## A survey of crystals that contain lanthanum by calculated density and mean nearest-neighbour distance

Calculations with PET-MAD-S 1.6 in UPET supply the density and mean nearest-neighbour distance of the 13 crystals that contain lanthanum gathered in the following table. Mean atomic masses are taken from the formula rather than from the calculations.

\begin{tabular}{lrrrr}
\hline
crystal & structure & mean atomic mass (u) & density (g/cm³) & mean nearest-neighbour distance (Å) \\
\hline
LaPt2Sn & P4/mmm & 161.9 & 12.550 & 3.0400 \\
La5In3 & P6\_3/mcm & 129.9 & 6.316 & 3.3299 \\
La2Ga4Pd3Ir & P4mm & 106.8 & 9.139 & 2.6648 \\
LaPd2Ge2 & I4/mmm & 99.4 & 8.564 & 2.6811 \\
La2Al4Ag3Pd3 & Amm2 & 85.7 & 7.434 & 2.7160 \\
LaRuC & P4/nmm & 84.0 & 7.235 & 2.4216 \\
LaAlSe3 & R-3c & 80.6 & 5.606 & 2.6206 \\
LaAlAsP & Pmm2 & 67.9 & 3.926 & 2.6310 \\
BaLiLaHf3O9 & P3m1 & 64.2 & 7.581 & 2.1268 \\
LaTaO4 & Cmc2\_1 & 64.0 & 7.796 & 2.0199 \\
LaClO & P4/nmm & 63.5 & 5.390 & 2.6526 \\
RbLaZr2O6 & Amm2 & 50.3 & 5.812 & 2.2080 \\
LaTiNO2 & I2\_12\_12\_1 & 46.6 & 6.300 & 2.0790 \\
\hline
\end{tabular}

Where the mean nearest-neighbour distance is larger, the mean atomic mass is usually higher too. Against this tendency, LaClO has a larger mean nearest-neighbour distance than LaRuC (2.6526 Å against 2.4216 Å) but a lower mean atomic mass (63.5 u against 84.0 u). Another counterexample involves La2Al4Ag3Pd3 and La2Ga4Pd3Ir. The mean nearest-neighbour distance of La2Al4Ag3Pd3 is larger, at 2.7160 Å against 2.6648 Å for La2Ga4Pd3Ir, whereas its mean atomic mass, 85.7 u, is lower than that of La2Ga4Pd3Ir, 106.8 u. Between LaTaO4 and La5In3 lies the full spread in mean nearest-neighbour distance, from 2.0199 Å to 3.3299 Å.